Listed are 8 crystals of space group R32 that contain oxygen together with their band gaps. The values were calculated in VASP with revTPSS. The structural parameters on which these values rest were obtained in an earlier relaxation with PBE. The column giving the mean atomic mass follows from the formula and therefore carries no computational uncertainty.

| crystal | band gap (eV) | mean atomic mass (u) |
|---|---|---|
| Ba2Au3Sb3O8 | 0.0 | 85 |
| CaHfRu2O6 | 0.0 | 52 |
| CaRu2SnO6 | 0.0 | 46 |
| ZrAl2PbO6 | 2.3 | 45 |
| BaZrAl2O6 | 3.2 | 38 |
| LaYAl2O6 | 4.7 | 38 |
| VCrO3 | 0.1 | 30 |
| MgZrAl2O6 | 3.8 | 27 |

Separating the 4 crystals that contain aluminium from the others gives mean band gap values of 3.5 eV and 0.0 eV respectively. For most pairs of crystals in the table, the one with the larger band gap has the lower mean atomic mass. The tendency does not hold for BaZrAl2O6 and VCrO3. With a band gap of 3.2 eV, BaZrAl2O6 exceeds VCrO3 (0.1 eV) in this respect, but its mean atomic mass of 38 u is higher than that of VCrO3, which is 30 u. These results do not indicate whether every crystal listed can be prepared. Some of them have not been made and exist only in calculations.